This file covers 18 point defects in crystals that contain arsenic. Their change in volume per atom and distance to the site's neighbours are results of calculations with PET-OMat-S in UPET 0.3.1, not measured values.

| crystal | crystal structure | defect | change in volume (%) | mean distance to neighbours (Å) |
|---|---|---|---|---|
| LaAsTe | Pnma | 25% Se | 1.2 | 2.599 |
| Al3AsP2 | P3m1 | Si-doped, cell of 24 atoms | 0.2 | 2.440 |
| Cu3AsS4 | Pmn2_1 | Pb-doped, cell of 32 atoms | 4.8 | 2.828 |
| AlGa5As6 | Cm | 6.67% Sn | 1.6 | 2.645 |
| Al3InAs3P | R3m | Se-doped, cell of 48 atoms | 0.2 | 2.592 |
| AlGa2As3 | Cm | 8.33% S | −0.1 | 2.521 |
| TaWAs2 | Pmm2 | 25% Nb | 0.1 | 2.615 |
| CeZnAgAs2 | P3m1 | Al-doped, cell of 30 atoms | 0.4 | 2.585 |
| Al3Ga2InAs6 | P3m1 | 4.17% C | −2.4 | 2.159 |
| Al4InAs2P3 | R3m | Ge-doped, cell of 30 atoms | 1.3 | 2.468 |
| In4Sb2AsP | I-4 | Se-doped, cell of 32 atoms | −0.5 | 2.845 |
| AlGa3As2P2 | Cm | Ge-doped, cell of 32 atoms | 0.2 | 2.456 |
| Ga2In6As7P | Pm | Te-doped, cell of 32 atoms | 1.9 | 2.913 |
| Ga3InAs4 | Amm2 | Sn-doped, cell of 32 atoms | 1.9 | 2.667 |
| AlAs | zinc blende | 25% Sn | 8.6 | 2.711 |
| Ga5As4P | R3m | Zn-doped, cell of 30 atoms | −0.3 | 2.437 |
| In3AsP2 | P3m1 | Zn-doped, cell of 24 atoms | −2.1 | 2.460 |
| LaAsO4 | I4_1/a | P-doped, cell of 60 atoms | −0.7 | 1.569 |

Within the table, the change in volume per atom is largest for AlAs with 25% Sn, at 8.6 %, and smallest for Al3Ga2InAs6 with 4.17% C, at −2.4 %. A larger distance to the site's neighbours goes, for most of the crystals, with a larger change in volume per atom. Se-doped In4Sb2AsP and Ge-doped Al4InAs2P3 run against the tendency: with a distance to the site's neighbours of 2.845 Å against 2.468 Å, Se-doped In4Sb2AsP has the larger distance to the site's neighbours, whereas its change in volume per atom, −0.5 % against 1.3 %, is smaller. A similar distance to the site's neighbours does not imply a similar change in volume per atom: Sn-doped Ga3InAs4 (2.667 Å, 1.9 %) and AlAs with 25% Sn (2.711 Å, 8.6 %) are an example.